Each row of the table is one of 17 crystals of space group Cm that contain oxygen, and the columns give the band gap and volume per atom. These numbers were not measured but calculated, with PBEsol in the unnamed code. As a rule, band gaps from PBEsol come out smaller than the measured values.

```
crystal	band gap (eV)	volume per atom (Å³)
ZrSn3O8	2.00	14.30
Ta2O5	3.13	12.71
Sc2GaInSiO8	2.93	11.34
PbSb2S3O3	1.71	18.75
ZnCd5O6	0.00	14.49
NbV3O8	0.00	11.73
Hf2WMoO10	0.60	13.51
Mg5ZnO6	2.62	11.11
Ti2VWO8	0.00	12.05
In3Hg5O4	0.00	21.21
TaNbO5	2.12	13.83
LuScTa2O8	3.67	12.83
CdCu5O6	0.00	11.66
Li5In3O4	0.00	13.91
La5ScO9	3.71	15.50
Nb2O5	2.59	12.69
TiNb2WO8	0.00	12.45
```

Of all the crystals in the table, In3Hg5O4 has the largest volume per atom, at 21.21 Å³, and Mg5ZnO6 has the smallest volume per atom, at 11.11 Å³. It is natural to ask whether the band gap and the volume per atom are linked. For the crystals in this table, there is no clear sign that they are.